We calculated the density of states near the Fermi level and work function of 8 films with (001) faces that contain germanium with LDA in Quantum ESPRESSO, and the table collects the results. A relaxation with PBEsol preceded these calculations and fixed the structures.

| crystal | crystal structure | film | DOS within 0.2 eV of the Fermi level (states/eV per atom) | work function (eV) |
|---|---|---|---|---|
| CoPtSiGe(001) | P2_1 | 11.0 Å | 0.431 | 5.405 |
| Al2Pt3Ge(001) | – | 7 Å, Ge at the surface | 0.383 | 4.896 |
| PtGe(001) | Pnma | 6.1 Å | 0.435 | 4.865 |
| MoSiGe(001) | – | 8 Å, Ge at the surface | 0.579 | 4.645 |
| HfTa2Si4Ge2(001) | – | 13 Å, Si at the surface | 0.500 | 4.493 |
| HfTa2Ga2Si2Ge2(001) | – | 13 Å, Ga at the surface | 0.448 | 4.353 |
| TiSiGe(001) | C2/c | 6.5 Å | 0.961 | 4.207 |
| TiGe2(001) | Fddd | 4.4 Å | 0.788 | 4.130 |

CoPtSiGe(001) has the largest work function in the table, 5.405 eV, and TiGe2(001) the smallest, 4.130 eV. The work function and the density of states near the Fermi level tend to move in opposite directions: a larger work function usually means a lower density of states near the Fermi level. For MoSiGe(001) and HfTa2Ga2Si2Ge2(001), the work function is 4.645 eV and 4.353 eV, and the density of states near the Fermi level is 0.579 states/eV per atom and 0.448 states/eV per atom. Here the crystal with the larger work function has the higher density of states near the Fermi level, against the tendency.